In this section we turn to 8 crystals of space group Cm that contain germanium, whose band gaps were calculated with G0W0@PBE using VASP and are set out in the table below. The geometries on which these values rest were obtained earlier by relaxation with PBEsol. Unlike the other columns, the mean atomic mass requires no calculation of this kind, since it is fixed by the formula alone.

```json
[
  {"crystal": "Na4SiGeO6", "mean atomic mass (u)": 24, "band gap (eV)": 6.13},
  {"crystal": "Al2SiGeO7", "mean atomic mass (u)": 24, "band gap (eV)": 6.48},
  {"crystal": "Ga2SiGeO7", "mean atomic mass (u)": 32, "band gap (eV)": 5.12},
  {"crystal": "In2SiGeO7", "mean atomic mass (u)": 40, "band gap (eV)": 4.37},
  {"crystal": "SiGe", "mean atomic mass (u)": 50, "band gap (eV)": 0.93},
  {"crystal": "Si3GeSn2", "mean atomic mass (u)": 66, "band gap (eV)": 0.58},
  {"crystal": "Ge3SnTe4", "mean atomic mass (u)": 106, "band gap (eV)": 0.35},
  {"crystal": "GeSnTe2", "mean atomic mass (u)": 112, "band gap (eV)": 0.34}
]
```

The mean atomic mass and the band gap tend to run in opposite directions: where the mean atomic mass is higher, the band gap is mostly smaller.